# Volume per atom and band gap across crystals that contain bismuth

The numbers in this table are calculated, not measured: volume per atom and band gap for 9 crystals that contain bismuth, from HSE06 runs in VASP. The mean atomic mass doesn't depend on the calculations at all. It follows from the formula.

| crystal | structure | mean atomic mass (u) | volume per atom (Å³) | band gap (eV) |
|---|---|---|---|---|
| BaCa2PbBiSbS | I4mm | 112 | 34.3 | 0.784 |
| AgBiSe2 | R3m | 119 | 31.2 | 1.655 |
| Bi3As5Te6 | Pm | 126 | 29.6 | 0.000 |
| CuAgBi2O4 | P-6m2 | 82 | 17.8 | 1.590 |
| Y2Cu3BiO6 | C2/m | 56 | 15.9 | 3.690 |
| SrBiO3 | C2/m | 69 | 15.5 | 1.219 |
| YBiO3 | P3m1 | 69 | 14.5 | 3.750 |
| Ca2RuBiO6 | Fm-3m | 49 | 14.2 | 0.852 |
| AlBiO3 | R-3c | 57 | 10.7 | 3.610 |

The volume per atom of BaCa2PbBiSbS is largest in the table at 34.3 Å³, while that of AlBiO3 is smallest at 10.7 Å³. Roughly speaking, mean atomic mass follows volume per atom: a larger volume per atom mostly goes with a higher mean atomic mass.

Compare BaCa2PbBiSbS with Bi3As5Te6: volume per atom is 34.3 Å³ and 29.6 Å³, mean atomic mass is 112 u and 126 u. So BaCa2PbBiSbS has the larger volume per atom but the lower mean atomic mass. Y2Cu3BiO6 also goes against the trend when compared with YBiO3. It has the larger volume per atom, 15.9 Å³ to 14.5 Å³, and still its mean atomic mass of 56 u is lower than the 69 u found for YBiO3. Among the crystals, 6 contain oxygen. Their mean volume per atom is 14.8 Å³, against 31.7 Å³ for the remaining ones.